# Results for films with (010) faces: work function, density of states near the Fermi level and surface energy

The table below lists the work function, density of states near the Fermi level and surface energy of 13 films with (010) faces, which we calculate with PBE in VASP.

| crystal | crystal structure | film | work function (eV) | DOS within 0.2 eV of the Fermi level (states/eV per atom) | surface energy (J/m²) |
|---|---|---|---|---|---|
| TiAl6Mo(010) | C2/m | 3.8 Å | 4.233 | 1.11 | 1.9 |
| TaNbAsP(010) | Imm2 | 8.5 Å | 4.613 | 0.74 | 2.5 |
| AlNi2As(010) | Pmc2_1 | 5.7 Å | 4.601 | 0.64 | 0.9 |
| PdPtGe2(010) | Pmc2_1 | 18.8 Å | 4.721 | 0.45 | 1.5 |
| Ni3PdSi4(010) | P2_1/m | 5.1 Å | 4.547 | 0.48 | 1.6 |
| Co2Rh(010) | Immm | 5.4 Å | 4.670 | 1.77 | 2.4 |
| TaNbC2(010) | C2/m | 9.5 Å | 3.909 | 0.38 | 3.1 |
| Lu2Al2InAs(010) | Amm2 | 4.2 Å | 3.707 | 0.64 | 1.0 |
| Al3Ga(010) | C2/m | 8.8 Å | 3.922 | 0.43 | 0.8 |
| Pt3Te4Se2(010) | Cm | 6.0 Å | 5.127 | 0.48 | 0.7 |
| TiVWN3(010) | Amm2 | 7.1 Å | 4.107 | 0.53 | 2.8 |
| VSi(010) | Amm2 | 9.0 Å | 4.080 | 0.64 | 2.1 |
| SrGa2In2(010) | Imm2 | 4.9 Å | 3.809 | 0.64 | 0.5 |

In this table, the work function does not follow the density of states near the Fermi level in any clear way. The density of states near the Fermi level is highest for Co2Rh(010), at 1.77 states/eV per atom, and lowest for TaNbC2(010), at 0.38 states/eV per atom.